Calculation results for crystals that contain palladium, density of states near the Fermi level and minimum optical phonon frequency

The table covers 8 crystals that contain palladium. Its columns give the density of states near the Fermi level and minimum optical phonon frequency. Every value comes from a calculation with PBE in SIESTA 5.4.2.

| crystal | DOS within 0.2 eV of the Fermi level (states/eV per atom) | min. optical phonon at Γ (cm⁻¹) |
|---|---|---|
| CuPdSnBi (Pmm2) | 0.5 | 35 |
| In4CuPd (I422) | 0.4 | 73 |
| SrPd2 (cubic Laves) | 0.4 | 80 |
| LaPd3 (Cu3Au type) | 0.2 | 92 |
| Li2CdPd (Heusler) | 0.3 | 100 |
| Cu2AgPd (P4/mmm) | 0.3 | 109 |
| Mg2ZnPd (P4/mmm) | 0.3 | 126 |
| FeNiPdRh (Pmmm) | 0.7 | 127 |

The table shows no clear relation between the density of states near the Fermi level and the minimum optical phonon frequency. The density of states near the Fermi level is highest for FeNiPdRh and lowest for LaPd3. The values are 0.7 states/eV per atom and 0.2 states/eV per atom.